Here are the lattice parameter a and maximum zone-centre phonon frequency without LO shift I got for 15 crystals of space group P-6m2 that contain nitrogen. All values were calculated in CP2K 2026.2 with LDA.

| crystal | a (Å) | max. phonon at Γ, no LO shift (cm⁻¹) |
|---|---|---|
| YAlN2 | 3.70 | 669 |
| GaB3P2N2 | 3.05 | 1140 |
| AlB3P2N2 | 3.02 | 1170 |
| GaN | 3.19 | 743 |
| AlBSbN | 3.43 | 947 |
| ZnGeN2 | 3.20 | 666 |
| B4PN3 | 2.70 | 1680 |
| B2PN | 2.89 | 1372 |
| ZrMoN2 | 2.97 | 570 |
| BN | 2.49 | 1397 |
| Al2PN | 3.62 | 724 |
| B2AsN | 3.00 | 1218 |
| AlBAsN | 3.22 | 964 |
| GaBAsN | 3.26 | 927 |
| GaBN2 | 2.92 | 1075 |

The lattice parameter a and the maximum zone-centre phonon frequency without LO shift tended to move in opposite directions: where the lattice parameter a was larger, the maximum zone-centre phonon frequency without LO shift was mostly lower. One exception was AlBSbN: its lattice parameter a was larger than that of ZrMoN2 (3.43 Å against 2.97 Å), yet its maximum zone-centre phonon frequency without LO shift was higher (947 cm⁻¹ against 570 cm⁻¹). I split the table into the 5 crystals that contain aluminium and the remainder. The mean lattice parameter a was 3.40 Å for the first group and 2.97 Å for the second. Similar lattice parameter a did not mean similar maximum zone-centre phonon frequency without LO shift here: ZrMoN2 and B2AsN had 2.97 Å and 3.00 Å, but 570 cm⁻¹ and 1218 cm⁻¹.